For 13 crystals that contain sulfur, the table lists Debye temperature and Young's modulus. These are calculated values, obtained with MACE-MPA-0+D3(BJ) in MACE. Just to be clear, the mean atomic masses are not computed results but are simply derived from the formulae.

```
crystal	structure	mean atomic mass (u)	elastic Debye temperature (K)	Young's modulus (GPa)
Bi5SbTe4S5	Cm	122.49	160	39.6
Cd4TeSe2S	Cm	95.91	162	33.1
Lu2SO2	Ima2	82.80	337	146.5
YBiS2O	P4/nmm	75.60	283	86.1
Mg3Cd3Se5S	P3m1	69.76	199	37.1
Zn5HgS6	Pm	59.99	284	70.4
ZrSnS4	Imma	56.36	288	64.0
Mg2Zn3HgS6	P3m1	53.14	278	59.3
CuSiPS	R3m	38.67	350	74.2
LiNbSO	C2/m	36.98	489	146.6
Na2GeS3	Cmc2_1	35.80	250	30.9
Li2SnS2O	P1	35.45	292	45.7
Ca6Si2SO	C2/m	34.47	369	63.8
```

LiNbSO has the highest Debye temperature in the table, at 489 K, and Bi5SbTe4S5 the lowest, at 160 K. On the whole, crystals with a higher Young's modulus also have a higher Debye temperature, though not without exceptions.

YBiS2O has a higher Young's modulus than Ca6Si2SO (86.1 GPa against 63.8 GPa), but its Debye temperature, 283 K, is lower than that of Ca6Si2SO, 369 K. Bi5SbTe4S5 is another exception: its Young's modulus is higher than that of Na2GeS3 (39.6 GPa against 30.9 GPa), yet its Debye temperature is lower (160 K against 250 K). Averaged over the 5 crystals that contain oxygen, the Debye temperature is 354 K. For the others it is 246 K. Although Lu2SO2 and LiNbSO share nearly the same Young's modulus, 146.5 GPa against 146.6 GPa, the Debye temperature of Lu2SO2 is 337 K and that of LiNbSO is 489 K, a clear difference.